## Crystals that contain bromine: calculated formation energy and band gap

This screening covered 12 crystals that contain bromine. Their formation energy and band gap were computed with PBE in CP2K 2026.2 and are collected in the table. Unlike the other columns, the mean atomic mass comes from the formula alone, not from the calculations.

```
crystal               formation energy (eV/atom)  mean atomic mass (u)  band gap (eV)
Cs2Pb2I5Br (I4/mmm)                        −1.23                139.46           1.27
Pd4BiAs2PBr4 (P1)                          −0.20                 94.59           0.00
Cs2Sn2Br3Cl3 (P-4m2)                       −1.41                 84.93           0.85
Nb3As3IBr2 (Cm)                            −0.35                 87.80           0.00
Rb2Pb2H5Br (P4/mmm)                        −0.16                 67.03           0.00
Na2InBr2Cl (P3m1)                          −1.42                 59.34           2.90
LiCuIBr (R3m)                              −0.82                 69.32           0.91
Cs4SnPBr3 (P-6m2)                          −1.17                102.34           0.00
KSn2AsBr2 (P-6m2)                          −0.78                 85.21           0.00
Cs6Br4O (R-3c)                             −1.67                103.01           1.63
SnIBr (P4/nmm)                             −0.64                108.50           1.32
BaPbAsBr (Pmm2)                            −0.86                124.84           0.22
```

There is a general trend for the band gap to fall as the formation energy rises, although it does not hold for every crystal. Compare SnIBr and Cs4SnPBr3. The formation energy of SnIBr (−0.64 eV/atom) is higher than that of Cs4SnPBr3 (−1.17 eV/atom), but the band gap of SnIBr (1.32 eV) is larger than that of Cs4SnPBr3 (0.00 eV).